**Crystals of space group Pmm2: density, maximum zone-centre phonon frequency without LO shift and mean nearest-neighbour distance**

This table lists density, maximum zone-centre phonon frequency without LO shift and mean nearest-neighbour distance for 11 crystals of space group Pmm2. All values were calculated with MACE-MPA-0 in MACE 0.3.16.

| crystal | density (g/cm³) | max. phonon at Γ, no LO shift (cm⁻¹) | mean nearest-neighbour distance (Å) |
|---|---|---|---|
| Zr3Ti4MoSi8 | 5.126 | 368.07 | 2.60 |
| Ba2HfTiO6 | 6.988 | 704.83 | 2.16 |
| ZrNb3Si4 | 6.145 | 361.57 | 2.61 |
| SiGe7 | 4.839 | 345.77 | 2.44 |
| HfTi2SiO8 | 5.082 | 792.51 | 1.90 |
| RbYSO | 3.248 | 399.38 | 2.46 |
| TaNbCN | 10.964 | 532.90 | 2.25 |
| CuAgGeO3 | 6.029 | 703.39 | 1.92 |
| TaFePb2O6 | 9.121 | 666.62 | 2.05 |
| Al3Sb3AsP5 | 3.738 | 369.54 | 2.45 |
| Sr2ZrPbO6 | 6.100 | 677.88 | 2.19 |

The maximum zone-centre phonon frequency without LO shift ranges from 345.77 cm⁻¹ for SiGe7 to 792.51 cm⁻¹ for HfTi2SiO8. A larger mean nearest-neighbour distance tends to go with a lower maximum zone-centre phonon frequency without LO shift. Compare Zr3Ti4MoSi8 with SiGe7. The mean nearest-neighbour distance of Zr3Ti4MoSi8, 2.60 Å, is larger than the 2.44 Å of SiGe7. The maximum zone-centre phonon frequency without LO shift of Zr3Ti4MoSi8, 368.07 cm⁻¹, is higher than the 345.77 cm⁻¹ of SiGe7. This goes against the tendency. For the 6 crystals that contain oxygen, the maximum zone-centre phonon frequency without LO shift averages 657.43 cm⁻¹. For all others it averages 395.57 cm⁻¹.